We look at 8 crystals of space group R3m that contain sulfur. Their band gaps were calculated with optB88-vdW. The code was CP2K 2026.2. The structures used here come from an earlier relaxation with r2SCAN. The mean atomic mass is not a calculated result. It follows from the formula.

```
crystal     mean atomic mass (u)  band gap (eV)
NbGaCS                        52            0.0
YNbCS                         56            0.0
ScNbCS                        45            0.0
ZnHgS2                        83            0.3
NbInCS                        63            0.6
MgZn4Hg3S8                    72            0.8
Mg3Zn4HgS8                    49            1.7
ZnS                           49            2.1
```

There is no clear link between mean atomic mass and band gap in these data. The mean band gap is 0.1 eV for the 4 crystals that contain niobium, and 1.2 eV for the others.